Calculations with HSE06@PBE in GPAW were carried out for 18 films that contain tellurium, and the resulting minimum direct gap and electron affinity are tabulated below. All structures had been relaxed with PBEsol before the values were calculated.

```
crystal            crystal structure    film  minimum direct gap (eV)  electron affinity (eV)
PbTe(110)                  rock salt   4.6 Å                     1.67                    3.35
NaSbTeSe(11-20)                  R3m   8.4 Å                     1.67                    3.27
NaGaTe2(101)                  I4/mcm   7.8 Å                     1.86                    3.63
Zn4TeSe2S(11-20)                P3m1   6.0 Å                     3.07                    3.17
Mg3Te2S(11-20)                  P3m1  10.9 Å                     3.08                    3.07
Zn2TeSe(11-20)                  P3m1   4.1 Å                     3.61                    2.76
Ge2TeS(11-20)                    R3m  10.0 Å                     1.03                    3.96
CsInTe3(010)                  P2_1/c  13.3 Å                     1.85                    2.80
GeTe(11-20)                      R3m   4.2 Å                     0.97                    3.74
GaAgTe2(110)                   I-42d   6.7 Å                     1.60                    4.29
SnPbTe2(11-20)                  R-3m   9.0 Å                     1.05                    3.72
GeSnTeSe(11-20)                  R3m   4.2 Å                     1.34                    3.66
GeSn2Te2Se(11-20)               P3m1   4.3 Å                     1.30                    3.65
Pb2TeS(11-20)                   P3m1   8.6 Å                     1.43                    3.71
Mg3TeSeS(11-20)                 P3m1  10.6 Å                     2.94                    3.09
GaInTe5(100)                     I-4  11.9 Å                     1.68                    4.11
YAgTe2(100)                  P-42_1m  10.4 Å                     1.29                    4.29
Te8Se(100)                        C2  11.1 Å                     0.99                    3.99
```

A tendency is seen for the minimum direct gap to be smaller in crystals whose electron affinity is larger. This does not hold for GaInTe5(100) and GeSn2Te2Se(11-20). The electron affinity of GaInTe5(100) is larger, 4.11 eV against 3.65 eV, while its minimum direct gap is larger, 1.68 eV against 1.30 eV. A mean electron affinity of 4.01 eV is found for the 3 crystals that contain gallium, compared with 3.48 eV for the rest. The electron affinity of Zn2TeSe(11-20) (2.76 eV) is close to that of CsInTe3(010) (2.80 eV), while the minimum direct gap differs markedly: 3.61 eV against 1.85 eV.